## Summary of maximum zone-centre phonon frequency without LO shift, volume per atom, refractive index and minimum optical phonon frequency for crystals that contain oxygen

For 10 crystals that contain oxygen, the maximum zone-centre phonon frequency without LO shift, volume per atom, refractive index and minimum optical phonon frequency were calculated with PBE, using VASP 6.6.1, and are summarised in the table.

| crystal | structure | max. phonon at Γ, no LO shift (cm⁻¹) | volume per atom (Å³) | long-wavelength refractive index | min. optical phonon at Γ (cm⁻¹) |
|---|---|---|---|---|---|
| LaClO | P4/nmm | 447.8 | 19.85 | 2.07 | 100.6 |
| MgZnO2 | P4/mmm | 482.4 | 9.91 | 2.08 | 181.2 |
| ZrO2 | Pca2_1 | 697.7 | 11.61 | 2.34 | 116.4 |
| Zr3TiO8 | I-42m | 719.2 | 11.32 | 2.39 | 95.3 |
| Mg2TiO4 | spinel | 747.9 | 10.80 | 1.94 | 195.7 |
| MgAl2O4 | R3m | 751.8 | 9.67 | 1.77 | 216.9 |
| Ba2YTaO6 | Fm-3m | 795.9 | 15.50 | 2.15 | -86.2 |
| Al2O3 | C2/m | 805.6 | 9.65 | 1.78 | 189.3 |
| KO | P-62m | 816.0 | 18.93 | 1.59 | 98.6 |
| LiAlO2 | P6_3/mmc | 947.5 | 9.99 | 1.74 | -227.0 |

The refractive index is highest for Zr3TiO8, with 2.39, and lowest for KO, with 1.59. Crystals with a higher refractive index tend to have a lower maximum zone-centre phonon frequency without LO shift, though not without exceptions.

An exception is seen for Zr3TiO8 and LaClO: Zr3TiO8 has the higher refractive index of the two (2.39 against 2.07), yet its maximum zone-centre phonon frequency without LO shift is higher (719.2 cm⁻¹ against 447.8 cm⁻¹). Among the 3 crystals that contain aluminium, the refractive index averages 1.76, against 2.08 among the others. A negative value in the phonon frequency table is to be read as an imaginary frequency. It shows that the structure cannot be regarded as stable in this form.